This table covers maximum gap near the Fermi level and distance to the site's neighbours for 17 fluorine-doped crystals. The numbers come from calculations. They were run in VASP with r2SCAN.

\begin{tabular}{lrrrr}
\hline
crystal & crystal structure & defect & max. gap near the Fermi level (eV) & mean distance to neighbours (Å) \\
\hline
InCu7O4 & C2/m & F-doped, cell of 24 atoms & 0.3 & 2.0668 \\
TiSn3Se4S4 & Cm & F-doped, cell of 24 atoms & 0.3 & 2.4458 \\
BiSbO4 & Cmmm & F-doped, cell of 24 atoms & 1.1 & 1.9830 \\
GeSn3O8 & Immm & F-doped, cell of 24 atoms & 1.2 & 2.2033 \\
Mg3BN3 & P6\_3/mmc & F-doped, cell of 42 atoms & 1.9 & 1.9727 \\
Mg3In2SiO8 & Cm & F-doped, cell of 28 atoms & 2.0 & 1.9167 \\
TaNO & P2\_1/c & F-doped, cell of 24 atoms & 2.2 & 2.1871 \\
BaSr2Ti3O9 & P-3m1 & F-doped, cell of 30 atoms & 2.4 & 2.1813 \\
Rb3NbO8 & I-42m & F-doped, cell of 24 atoms & 2.5 & 2.0821 \\
Ti2N2O & Cmc2\_1 & F-doped, cell of 30 atoms & 2.5 & 1.9495 \\
ScZnGaO4 & R3m & F-doped, cell of 28 atoms & 2.6 & 2.2729 \\
SiO2 & P1 & F-doped, cell of 24 atoms & 2.8 & 2.0661 \\
ScAl2GaO6 & Imm2 & F-doped, cell of 40 atoms & 3.3 & 2.0992 \\
MgSiO3 & R3c & F-doped, cell of 40 atoms & 3.8 & 2.0517 \\
Ba3Zr2O7 & I4/mmm & F-doped, cell of 24 atoms & 3.9 & 2.3387 \\
Na2PHO4 & P2\_1 & F-doped, cell of 32 atoms & 5.1 & 1.6658 \\
HfO2 & P4\_2/nmc & F-doped, cell of 24 atoms & 5.1 & 2.1225 \\
\hline
\end{tabular}

Sort the crystals by distance to the site's neighbours. The maximum gap near the Fermi level then shows no clear order. F-doped TiSn3Se4S4 has the largest distance to the site's neighbours in the table, at 2.4458 Å. F-doped Na2PHO4 has the smallest, at 1.6658 Å.